## Calculated formation energy, effective electron mass and band gap for crystals that contain aluminium

Calculated formation energy, effective electron mass and band gap for 13 crystals that contain aluminium are tabulated here. Method: LDA, program: SIESTA 5.4.2.

| crystal | formation energy (eV/atom) | electron mass (mₑ) | band gap (eV) |
|---|---|---|---|
| YAlO3 (R32) | −3.657 | 0.508 | 4.1 |
| YScAl2N4 (Pmm2) | −1.951 | 0.325 | 0.6 |
| AlN (wurtzite) | −1.921 | 0.405 | 4.6 |
| AlB4N5 (Cm) | −1.512 | 0.796 | 1.8 |
| YAl2GaN4 (C2/m) | −1.480 | 0.427 | 1.7 |
| GaAlN2 (Cm) | −1.464 | 0.261 | 3.2 |
| Zn2AlAgS4 (I-42m) | −0.858 | 0.180 | 2.0 |
| AlGaIn2N4 (R3m) | −0.773 | 0.095 | 0.5 |
| Al2Cu2TeS3 (C2) | −0.771 | 0.267 | 1.4 |
| AlGaIn3N5 (R3m) | −0.673 | 0.077 | 0.4 |
| AlGa6InAs8 (Pm) | −0.327 | 0.030 | 0.4 |
| Al2SbAs (P-4m2) | −0.297 | 0.142 | 0.7 |
| AlGa4Sb2AsP2 (Cm) | −0.270 | 0.210 | 0.5 |

The effective electron mass and the band gap tend to rise together, with some exceptions. Not every pair follows this. For YScAl2N4 the effective electron mass is 0.325 mₑ, for Zn2AlAgS4 it is 0.180 mₑ, yet the band gap of YScAl2N4, at 0.6 eV, is smaller than the 2.0 eV of Zn2AlAgS4. Crystals that contain indium, 3 in all, show a mean band gap of 0.4 eV. For the others the mean is 2.1 eV.